## Poisson's ratio, shear modulus, Debye temperature and mean nearest-neighbour distance of crystals that contain nitrogen

The table below lists the Poisson's ratio, shear modulus, Debye temperature and mean nearest-neighbour distance of 20 crystals that contain nitrogen, which we calculate with PET-OMat-S in UPET 0.3.1.

```
crystal	Poisson's ratio	shear modulus (GPa)	elastic Debye temperature (K)	mean nearest-neighbour distance (Å)
TaN (wurtzite)	0.479	10.3	132	1.986
In4SbP2N (Pmm2)	0.291	27.4	255	2.429
Zr3Si3N8 (P-6)	0.371	36.9	423	1.844
NaTiNCl (R3m)	0.267	37.6	453	2.347
YScAlGaN4 (Pm)	0.356	44.5	447	1.988
Ga5AsP3N (Imm2)	0.240	51.6	414	2.296
Sc2AlGaN4 (I-4)	0.323	62.0	566	1.977
Ge2SnN4 (Cc)	0.286	72.8	498	1.881
Hf2TaWN2 (P4mm)	0.317	81.4	325	2.248
Hf2Ta3N5 (R-3m)	0.364	85.4	365	2.228
Y4PN3 (Pm-3m)	0.212	86.9	521	2.570
Ti2PN (P4/mmm)	0.282	92.5	638	2.331
Ta4CN (P2_1/m)	0.314	105.3	367	2.185
Sc2AlInN4 (Cm)	0.243	119.4	697	2.170
Y2Sc5InN8 (Pm)	0.220	121.5	684	2.282
HfNbAlN3 (P3m1)	0.277	130.6	578	2.131
V4CN3 (Pm-3m)	0.280	156.4	815	2.068
Al4GaB7N12 (P3m1)	0.236	163.8	1105	1.627
TaMoN2 (Pmm2)	0.275	187.8	598	2.208
TaNb3VN5 (Cm)	0.229	214.8	730	2.174
```

- In most cases, a higher Debye temperature goes together with a higher shear modulus.
- The tendency does not hold for Sc2AlGaN4 and Ta4CN. With 566 K against 367 K, Sc2AlGaN4 has the higher Debye temperature, yet its shear modulus (62.0 GPa) is lower than that of Ta4CN (105.3 GPa).
- On average, the Debye temperature comes to 679 K for the 5 crystals that contain aluminium and to 481 K for the rest.
- For Debye temperature, the values run between 132 K for TaN and 1105 K for Al4GaB7N12.

Whether all of these crystals can be made remains open, since calculations of this kind do not show it. Some exist only on paper.